Calculated minimum optical phonon frequency, effective hole mass and maximum zone-centre phonon frequency without LO shift of crystals of space group P4/nmm

Calculated values of minimum optical phonon frequency, effective hole mass and maximum zone-centre phonon frequency without LO shift are given below for 6 crystals of space group P4/nmm. All calculations were performed with r2SCAN in VASP.

| crystal | min. optical phonon at Γ (cm⁻¹) | hole mass (mₑ) | max. phonon at Γ, no LO shift (cm⁻¹) |
|---|---|---|---|
| RbMgSb | 63.47 | 0.53 | 261.79 |
| MgCuP | 100.19 | 0.20 | 346.00 |
| CaLiSb | 81.59 | 0.30 | 375.17 |
| LaCuTeO | -45.31 | 0.48 | 410.58 |
| LaCuSeO | 34.27 | 0.68 | 445.30 |
| LaCuSO | 75.47 | 0.88 | 470.24 |

Crystals with a higher maximum zone-centre phonon frequency without LO shift mostly have a larger effective hole mass as well. Not all crystals follow this pattern. For CaLiSb, the maximum zone-centre phonon frequency without LO shift is 375.17 cm⁻¹ and thus higher than the 261.79 cm⁻¹ of RbMgSb, while the effective hole mass of CaLiSb (0.30 mₑ) is smaller than that of RbMgSb (0.53 mₑ). The effective hole mass decreases steadily down the group in the series LaCuSO 0.88 mₑ, LaCuSeO 0.68 mₑ, LaCuTeO 0.48 mₑ, in which only one element is varied. Imaginary phonon frequencies are listed as negative values in the table. Where such values occur, the structure is not stable in the given form. It is not shown by these calculations whether all of the crystals can be made. Some are known only on paper.